Calculated density, mean nearest-neighbour distance and formation energy of crystals of three elements

The table lists the density, mean nearest-neighbour distance and formation energy of 7 crystals of three elements, calculated with LDA in CP2K 2026.2. The mean atomic mass in the table is taken from the chemical formula, not from the calculations.

```
crystal   structure  density (g/cm³)  mean atomic mass (u)  mean nearest-neighbour distance (Å)  formation energy (eV/atom)
B4BiP3         Amm2             5.43                    43                                1.982                        0.02
HgGeF6       P4/mmm             4.53                    48                                1.909                       −1.90
Sc6NiTe2      P-62m             5.33                    65                                2.783                       −0.77
Zr3TiSe8      P-43m             5.94                    79                                2.580                       −1.07
GeSnAs2         R3m             5.06                    85                                2.555                        0.14
CuSbTe2        P3m1             6.02                   110                                2.639                        0.14
SnPb3Se4     P4/mmm             8.23                   132                                2.973                       −0.48
```

As a rule, though with exceptions, the crystals with a larger mean nearest-neighbour distance also have a higher mean atomic mass. The tendency does not hold for Sc6NiTe2 and GeSnAs2. The mean nearest-neighbour distance of Sc6NiTe2 is larger, 2.783 Å against 2.555 Å, but its mean atomic mass, 65 u, is lower than that of GeSnAs2, 85 u.